### Band gap and mean nearest-neighbour distance of crystals that contain gallium

The table below holds calculated values of band gap and mean nearest-neighbour distance for 14 crystals that contain gallium. All of them come from PBE+D3(BJ) runs in CP2K 2026.2.

| crystal | structure | band gap (eV) | mean nearest-neighbour distance (Å) |
|---|---|---|---|
| Al2GaInP4 | R3m | 1.3 | 2.3771 |
| Al2Ga2BiSb3 | Pmm2 | 0.2 | 2.6755 |
| AlGaIn2Sb3As | Amm2 | 0.0 | 2.6389 |
| GaN | NiAs type | 1.1 | 2.1457 |
| LiGaTe2 | I-42d | 1.6 | 2.6507 |
| Ga2InSb3 | P3m1 | 0.0 | 2.6968 |
| AlGa2AsN2 | I-4m2 | 0.0 | 2.0493 |
| GaB3Sb2N2 | Cm | 0.0 | 1.7556 |
| Cs3GaCl6 | Fm-3m | 3.6 | 2.7906 |
| GaIn4Sb3As2 | Cm | 0.0 | 2.6452 |
| AlGa2As3 | I-4m2 | 0.8 | 2.4611 |
| AlGa2In2P5 | R3m | 0.9 | 2.3979 |
| SrGaSnH | P3m1 | 0.4 | 2.1893 |
| GaTlGe2Te2 | R3m | 0.0 | 2.6274 |

AlGaIn2Sb3As and LiGaTe2 have nearly the same mean nearest-neighbour distance (2.6389 Å and 2.6507 Å) but clearly different band gaps (0.0 eV and 1.6 eV). The mean nearest-neighbour distance and the band gap show no clear relation in this table.

Compared with measurement, PBE+D3(BJ) usually underestimates band gaps.